The mean nearest-neighbour distances of 10 crystals that contain hafnium were calculated with PBEsol, using Quantum ESPRESSO 7.5, and are collected in the table. The mean atomic mass needs no calculation beyond the formula itself.

| crystal | mean nearest-neighbour distance (Å) | mean atomic mass (u) |
|---|---|---|
| BaHfIr6Si4 (P6/mmm) | 2.537 | 131.8 |
| HfCoNi2Si4 (Pm) | 2.317 | 58.4 |
| HfN (NiAs type) | 2.284 | 96.2 |
| HfNbN2 (P-6m2) | 2.211 | 74.9 |
| Hf2WC3 (I4/mmm) | 2.210 | 96.1 |
| HfTaN2 (P-6m2) | 2.206 | 96.9 |
| MgHfO3 (cubic perovskite) | 2.183 | 50.2 |
| ZrHfCrN3 (I4mm) | 2.110 | 60.6 |
| Zr3HfO8 (C2/m) | 2.089 | 48.3 |
| HfSiC2 (P6_3mc) | 1.944 | 57.6 |

At 2.537 Å, the mean nearest-neighbour distance of BaHfIr6Si4 is the largest in the table. That of HfSiC2, 1.944 Å, is the smallest. The mean atomic mass and the mean nearest-neighbour distance tend to rise together. The tendency does not hold for HfTaN2 and HfCoNi2Si4. Although HfTaN2 has the higher mean atomic mass of the two (96.9 u, 58.4 u), its mean nearest-neighbour distance of 2.206 Å is smaller than the 2.317 Å of HfCoNi2Si4.